**Computed mean nearest-neighbour distance and lattice parameter c for a set of crystals of space group Pmn2_1**

Using vdW-DF-cx as implemented in SIESTA, we computed the mean nearest-neighbour distance and lattice parameter c of 11 crystals of space group Pmn2_1, and the table shows them side by side.

| crystal | mean nearest-neighbour distance (Å) | c (Å) |
|---|---|---|
| Pb2TeSe | 3.096 | 4.4956 |
| Sn2TeSe | 2.901 | 4.5830 |
| ZrTaSi2 | 2.547 | 5.1475 |
| ZrTiSi2 | 2.540 | 5.1696 |
| OsSnSe | 2.528 | 6.5424 |
| OsSnS | 2.434 | 6.3117 |
| NiPtSi2 | 2.361 | 5.8129 |
| ZrTiN | 2.137 | 5.1650 |
| HfTiN | 2.132 | 5.0523 |
| GeSnO4 | 1.964 | 4.6092 |
| TiWO4 | 1.944 | 4.7773 |

Pb2TeSe has the smallest lattice parameter c in the set, 4.4956 Å, while that of OsSnSe is the largest, at 6.5424 Å. Set against each other, the mean nearest-neighbour distances and lattice parameters c of these crystals scatter without a clear pattern. Compare ZrTiSi2 and OsSnSe: nearly equal in mean nearest-neighbour distance (2.540 Å and 2.528 Å), they differ clearly in lattice parameter c (5.1696 Å and 6.5424 Å).